PBEsol calculations in Quantum ESPRESSO give the minimum direct gap, ionisation energy and mean nearest-neighbour distance shown below for 9 films with (100) faces.

```
crystal,crystal structure,film,minimum direct gap (eV),ionisation energy (eV),mean nearest-neighbour distance (Å)
CaCdF4(100),C2/m,12.5 Å,4.335,8.1,2.3208
CsSrBr3(100),Pnma,12.6 Å,4.105,6.7,3.0662
ZrTiO4(100),Pmn2_1,7.8 Å,3.871,7.4,1.8506
PbCl2(100),Pnma,11.3 Å,2.916,5.8,2.7807
HfNbNO3(100),P2_1,9.9 Å,2.568,7.0,1.9790
LaCuSeO(100),P4/nmm,8.0 Å,1.497,3.7,2.3222
AlInAs2(100),Pmn2_1,6.2 Å,0.584,5.3,2.4936
In5Sb3P2(100),Imm2,6.6 Å,0.447,4.8,2.6263
Ca2ZrGeB2P2(100),–,"8 Å, Zr at the surface",0.286,3.3,2.1787
```

Where the ionisation energy is higher, the minimum direct gap is usually larger too. One case against the tendency is ZrTiO4(100) versus CsSrBr3(100): ionisation energy 7.4 eV against 6.7 eV, but minimum direct gap 3.871 eV against 4.105 eV, so the minimum direct gap of ZrTiO4(100) is smaller. Values of minimum direct gap run from 0.286 eV (Ca2ZrGeB2P2(100)) up to 4.335 eV (CaCdF4(100)).